### Mean nearest-neighbour distance, lattice parameter c and lattice parameter b across a set of crystals of space group P2_1/m that contain nitrogen

The table gives calculated values of the mean nearest-neighbour distance, lattice parameter c and lattice parameter b for 11 crystals of space group P2_1/m that contain nitrogen. The calculations were done in UPET with PET-MAD-S 1.6.

```
crystal    mean nearest-neighbour distance (Å)    c (Å)   b (Å)
Th2BrN2Cl                               2.6397   8.1442  4.0664
Zr2HfN3                                 2.2602   7.9264  3.2362
ZrHfTiN3                                2.2073   7.6998  3.1606
Zr2TiN3                                 2.2035   7.7764  3.1757
Sc2GaInN4                               2.2034  10.4931  3.1570
Sc3AlN4                                 2.1580  10.2733  3.0953
Hf2GeN4                                 1.9380   8.6567  3.3601
Ge2SnN4                                 1.8628   8.3428  3.1881
HfSiGeN4                                1.8087   8.0820  3.1136
Ge2SiN4                                 1.7730   7.8944  3.0143
Si2GeN4                                 1.7436   7.7636  2.9577
```

- Crystals with a larger lattice parameter b mostly have a larger mean nearest-neighbour distance as well, although this is a tendency and not a strict rule.
- Hf2GeN4 and ZrHfTiN3 go against this tendency. Hf2GeN4 has the larger lattice parameter b of the two (3.3601 Å against 3.1606 Å), but its mean nearest-neighbour distance (1.9380 Å) is smaller than that of ZrHfTiN3 (2.2073 Å).
- Looking at the mean nearest-neighbour distance, the two ends of the range are Th2BrN2Cl with 2.6397 Å and Si2GeN4 with 1.7436 Å.